For 11 crystals that contain arsenic, I calculated estimated Vickers hardness, longitudinal speed of sound, transverse speed of sound and minimum optical phonon frequency with PET-MAD-S 1.6 in UPET, and the table collects them.

\begin{tabular}{lrrrrr}
\hline
crystal & structure & estimated Vickers hardness (GPa) & longitudinal speed of sound (km/s) & transverse speed of sound (km/s) & min. optical phonon at Γ (cm⁻¹) \\
\hline
Al3In3Sb4As2 & P3m1 & 3.71 & 4.113 & 2.24 & 27.02 \\
AlIn4As4P & R3m & 4.22 & 4.383 & 2.35 & 33.74 \\
GaIn3Sb3As & Amm2 & 3.41 & 3.711 & 2.01 & 36.03 \\
Al5Sb3As2 & R3m & 4.71 & 4.929 & 2.78 & 40.82 \\
In4B4As3P5 & Pmm2 & 7.60 & 5.723 & 3.20 & 45.07 \\
In3As2P & Cmc2\_1 & 4.18 & 4.262 & 2.29 & 49.83 \\
Ga2In3As2P3 & Cm & 5.27 & 4.739 & 2.66 & 53.69 \\
AlInAs2 & R3m & 4.66 & 4.682 & 2.55 & 57.74 \\
Ga3SbAsP & Cm & 5.92 & 4.733 & 2.77 & 71.61 \\
Al3B5As8 & Cm & 8.69 & 6.138 & 3.62 & 72.71 \\
GaAlAs2 & P-4m2 & 6.03 & 5.176 & 2.99 & 91.62 \\
\hline
\end{tabular}

For Al3In3Sb4As2 the minimum optical phonon frequency is 27.02 cm⁻¹, the lowest in the set, whereas GaAlAs2 reaches 91.62 cm⁻¹, the highest. Mostly, the crystals with a higher minimum optical phonon frequency also show a higher estimated Vickers hardness. Against the tendency, AlInAs2 and In4B4As3P5 stand the other way round in estimated Vickers hardness: AlInAs2 has the higher minimum optical phonon frequency (57.74 cm⁻¹ vs. 45.07 cm⁻¹), but an estimated Vickers hardness of 4.66 GPa, which is lower than 7.60 GPa. One more exception concerns In3As2P and Al5Sb3As2. The minimum optical phonon frequency is 49.83 cm⁻¹ for In3As2P and 40.82 cm⁻¹ for Al5Sb3As2, so the minimum optical phonon frequency of In3As2P is higher. Even so, In3As2P ends up with an estimated Vickers hardness of 4.18 GPa, which is lower than the 4.71 GPa of Al5Sb3As2. If you take the 7 crystals that contain indium, their minimum optical phonon frequency averages 43.30 cm⁻¹, while the rest come to 69.19 cm⁻¹. Take Ga3SbAsP and Al3B5As8: almost equal in minimum optical phonon frequency, at 71.61 cm⁻¹ and 72.71 cm⁻¹, but clearly apart in estimated Vickers hardness, at 5.92 GPa and 8.69 GPa.